**Minimum direct gap and effective hole mass computed for crystals that contain cadmium**

Below are calculated values of the minimum direct gap and effective hole mass for 6 crystals that contain cadmium, obtained with optB88-vdW in CP2K. The crystal structures had been relaxed beforehand with PBEsol. Unlike the other columns, the mean atomic mass comes straight from the chemical formula and was not calculated.

```
crystal       structure  minimum direct gap (eV)  mean atomic mass (u)  hole mass (mₑ)
Nb2ZnCdS7            C2                     0.71                 53.46           0.514
Mg3Cd5SeS7         P3m1                     1.17                 58.65           0.448
MgCd3Se3S           R3m                     0.87                 78.81           0.274
Mg2Cd4Te3Se3       P3m1                     0.54                 93.16           0.265
ZnCd4Se3S2         Imm2                     0.77                 81.61           0.223
Cd10Se9S             Cm                     0.55                 93.34           0.156
```

The effective hole mass is largest for Nb2ZnCdS7 (0.514 mₑ) and smallest for Cd10Se9S (0.156 mₑ). The effective hole mass tends to run against the mean atomic mass, being smaller for most crystals whose mean atomic mass is higher. A counterexample is Mg2Cd4Te3Se3, whose mean atomic mass (93.16 u) is higher than that of ZnCd4Se3S2 (81.61 u) but whose effective hole mass (0.265 mₑ) is larger than the value for ZnCd4Se3S2 (0.223 mₑ).

Calculations of this kind do not show whether all of these crystals can be made, and some of them exist only on paper.